Listed are 17 crystals of space group Cmmm with their density, volume per atom and density of states near the Fermi level, as calculated with PBEsol in CP2K.

```json
[
  {"crystal": "Ta4CN3", "density (g/cm³)": 15.327, "volume per atom (Å³)": 10.53, "DOS within 0.2 eV of the Fermi level (states/eV per atom)": 0.33},
  {"crystal": "Co2WMo", "density (g/cm³)": 13.109, "volume per atom (Å³)": 12.59, "DOS within 0.2 eV of the Fermi level (states/eV per atom)": 0.62},
  {"crystal": "Cu3Ir", "density (g/cm³)": 12.621, "volume per atom (Å³)": 12.59, "DOS within 0.2 eV of the Fermi level (states/eV per atom)": 0.55},
  {"crystal": "TiTa", "density (g/cm³)": 11.102, "volume per atom (Å³)": 17.11, "DOS within 0.2 eV of the Fermi level (states/eV per atom)": 1.71},
  {"crystal": "TaAl", "density (g/cm³)": 10.488, "volume per atom (Å³)": 16.46, "DOS within 0.2 eV of the Fermi level (states/eV per atom)": 0.34},
  {"crystal": "Zr3HfN4", "density (g/cm³)": 9.025, "volume per atom (Å³)": 11.69, "DOS within 0.2 eV of the Fermi level (states/eV per atom)": 0.32},
  {"crystal": "In3Ni2Pd", "density (g/cm³)": 8.719, "volume per atom (Å³)": 18.04, "DOS within 0.2 eV of the Fermi level (states/eV per atom)": 0.48},
  {"crystal": "TiCo2Mo", "density (g/cm³)": 8.691, "volume per atom (Å³)": 12.50, "DOS within 0.2 eV of the Fermi level (states/eV per atom)": 1.05},
  {"crystal": "Nb4CN3", "density (g/cm³)": 8.255, "volume per atom (Å³)": 10.70, "DOS within 0.2 eV of the Fermi level (states/eV per atom)": 0.41},
  {"crystal": "Al4CoNiRu2", "density (g/cm³)": 7.112, "volume per atom (Å³)": 12.48, "DOS within 0.2 eV of the Fermi level (states/eV per atom)": 0.48},
  {"crystal": "HfMoSe4", "density (g/cm³)": 7.025, "volume per atom (Å³)": 23.26, "DOS within 0.2 eV of the Fermi level (states/eV per atom)": 0.76},
  {"crystal": "NbRuO4", "density (g/cm³)": 6.420, "volume per atom (Å³)": 11.12, "DOS within 0.2 eV of the Fermi level (states/eV per atom)": 0.67},
  {"crystal": "V4CN3", "density (g/cm³)": 6.247, "volume per atom (Å³)": 8.57, "DOS within 0.2 eV of the Fermi level (states/eV per atom)": 0.71},
  {"crystal": "BaCuO2", "density (g/cm³)": 6.234, "volume per atom (Å³)": 15.51, "DOS within 0.2 eV of the Fermi level (states/eV per atom)": 0.36},
  {"crystal": "VRuO4", "density (g/cm³)": 6.000, "volume per atom (Å³)": 9.96, "DOS within 0.2 eV of the Fermi level (states/eV per atom)": 0.59},
  {"crystal": "TiNbO4", "density (g/cm³)": 5.095, "volume per atom (Å³)": 11.12, "DOS within 0.2 eV of the Fermi level (states/eV per atom)": 0.56},
  {"crystal": "NbPF", "density (g/cm³)": 4.920, "volume per atom (Å³)": 16.07, "DOS within 0.2 eV of the Fermi level (states/eV per atom)": 0.55}
]
```

Of the crystals listed, TiTa has the highest density of states near the Fermi level (1.71 states/eV per atom) and Zr3HfN4 the lowest density of states near the Fermi level (0.32 states/eV per atom). Across these crystals, the density gives no clear indication of the density of states near the Fermi level.

Averaged over the 3 crystals that contain titanium, the density of states near the Fermi level is 1.11 states/eV per atom. For the rest it is 0.51 states/eV per atom. For In3Ni2Pd and TiCo2Mo, the density is nearly equal (8.719 g/cm³, 8.691 g/cm³), whereas the density of states near the Fermi level is clearly not (0.48 states/eV per atom, 1.05 states/eV per atom). Down the group, the density of states near the Fermi level declines steadily: V4CN3 0.71 states/eV per atom, Nb4CN3 0.41 states/eV per atom, Ta4CN3 0.33 states/eV per atom.